### Surface energy and mean nearest-neighbour distance of films with (110) faces that contain oxygen

All values in the table are calculated. They cover the surface energy and mean nearest-neighbour distance of 9 films with (110) faces that contain oxygen and come from SevenNet-l3i5+D3(BJ) runs in SevenNet 0.13.0.

| crystal | crystal structure | film | surface energy (J/m²) | mean nearest-neighbour distance (Å) |
|---|---|---|---|---|
| HfSiO4(110) | F-43m | 5.9 Å | 0.6 | 1.69 |
| Ta2O5(110) | Cmmm | 11.1 Å | 0.8 | 1.91 |
| In2Si2O7(110) | C2/m | 10.5 Å | 1.0 | 1.73 |
| Ca2Ti2MnO8(110) | C2/m | 15.6 Å | 1.1 | 1.95 |
| GeO2(110) | rutile | 12.7 Å | 1.2 | 1.86 |
| TaRhO4(110) | I4_1md | 9.5 Å | 1.5 | 1.94 |
| TiO2(110) | I4_1/amd | 4.0 Å | 1.7 | 1.83 |
| ZrHfO4(110) | I4_1/a | 5.4 Å | 1.9 | 2.07 |
| MgO(110) | rock salt | 18.0 Å | 2.6 | 2.08 |

On the whole, the surface energy is higher where the mean nearest-neighbour distance is larger. Compare Ca2Ti2MnO8(110) and TiO2(110): 1.95 Å against 1.83 Å for the mean nearest-neighbour distance, but 1.1 J/m² against 1.7 J/m² for the surface energy, so the surface energy of Ca2Ti2MnO8(110) is lower despite its larger mean nearest-neighbour distance. The mean nearest-neighbour distance ranges from 1.69 Å for HfSiO4(110) to 2.08 Å for MgO(110).